## The volume per atom, minimum optical phonon frequency, formation energy and maximum zone-centre phonon frequency without LO shift of selected crystals that contain aluminium, as calculated

Each row of the table corresponds to one of 15 crystals that contain aluminium and gives its volume per atom, minimum optical phonon frequency, formation energy and maximum zone-centre phonon frequency without LO shift. The values were calculated with MACE-MPA-0 using MACE.

| crystal | structure | volume per atom (Å³) | min. optical phonon at Γ (cm⁻¹) | formation energy (eV/atom) | max. phonon at Γ, no LO shift (cm⁻¹) |
|---|---|---|---|---|---|
| Al2Ga3Sb3As2 | R3m | 27.24 | 33.9 | -0.236 | 318 |
| AlGa7Sb2P6 | Pm | 23.03 | 54.9 | -0.329 | 421 |
| EuAl2GaAs | P3m1 | 22.87 | 73.6 | -0.431 | 270 |
| Al2AsP | R-3m | 17.21 | 113.8 | -0.283 | 286 |
| MnAl2Mo3 | P4mm | 14.59 | 94.5 | -0.170 | 313 |
| Al2PtRh | P4/mmm | 14.09 | 78.5 | -1.005 | 338 |
| LaMgAlO4 | Aem2 | 13.61 | -90.8 | -3.043 | 754 |
| Al4Ni3Cu3Ag2 | P3m1 | 13.40 | 58.4 | -0.236 | 304 |
| Al2Sn2O7 | C2/m | 13.14 | -169.1 | -2.144 | 892 |
| Al3NiCuRu3 | Amm2 | 13.13 | 90.3 | -0.430 | 333 |
| HfAlN | P31m | 13.02 | 58.5 | -0.778 | 353 |
| LaYAl2O6 | P-3m1 | 12.87 | 98.6 | -3.292 | 840 |
| Al3Fe2 | I4/mmm | 12.19 | 170.1 | -0.333 | 365 |
| YSc3Al2N6 | C2/m | 11.22 | -223.9 | -1.520 | 607 |
| NbAlO4 | P2_1 | 10.20 | 117.9 | -2.810 | 798 |

In general, the maximum zone-centre phonon frequency without LO shift runs against the formation energy: where the formation energy is higher, the maximum zone-centre phonon frequency without LO shift is usually lower. An example that runs the other way is Al2Ga3Sb3As2, whose formation energy of -0.236 eV/atom is higher than the -0.431 eV/atom of EuAl2GaAs, while its maximum zone-centre phonon frequency without LO shift, 318 cm⁻¹, is higher than the 270 cm⁻¹ found for EuAl2GaAs. The formation energy is highest for MnAl2Mo3, with -0.170 eV/atom, and lowest for LaYAl2O6, with -3.292 eV/atom. The phonon frequencies are tabulated with imaginary values written as negative numbers, and a structure with such a value is not stable in this form. Not every crystal here is known to be makeable, since calculations of this kind do not settle that question, and some exist only on paper.